# Point defects in crystals that contain lanthanum: change in volume per atom and distance to the site's neighbours

The table below holds 7 point defects in crystals that contain lanthanum. Its columns give the change in volume per atom and distance to the site's neighbours. The values come from calculations with PBE in VASP 6.6.1.

| crystal | crystal structure | defect | change in volume (%) | mean distance to neighbours (Å) |
|---|---|---|---|---|
| LaAs | rock salt | 25% Sn | 4.792 | 3.14 |
| LaNi5 | P6/mmm | 25% Ba | 1.432 | 3.14 |
| Li3LaSbP | P3m1 | 16.7% Mg | 0.087 | 2.92 |
| LaTiSi2 | Pmc2_1 | 25% Nb | −0.124 | 2.68 |
| LaPt5 | P6/mmm | 10% Cu | −1.435 | 2.66 |
| LaCuSbO | P4/nmm | 25% Ge | −4.391 | 2.41 |
| LaNdH6 | R-3m | Y-doped, cell of 32 atoms | −1.328 | 2.27 |

The change in volume per atom and the distance to the site's neighbours tend to go together. A larger change in volume per atom mostly comes with a larger distance to the site's neighbours. Compare Y-doped LaNdH6 with LaPt5 with 10% Cu. The change in volume per atom of Y-doped LaNdH6 is larger, −1.328 % against −1.435 %. But the distance to the site's neighbours of Y-doped LaNdH6 is smaller, 2.27 Å against 2.66 Å.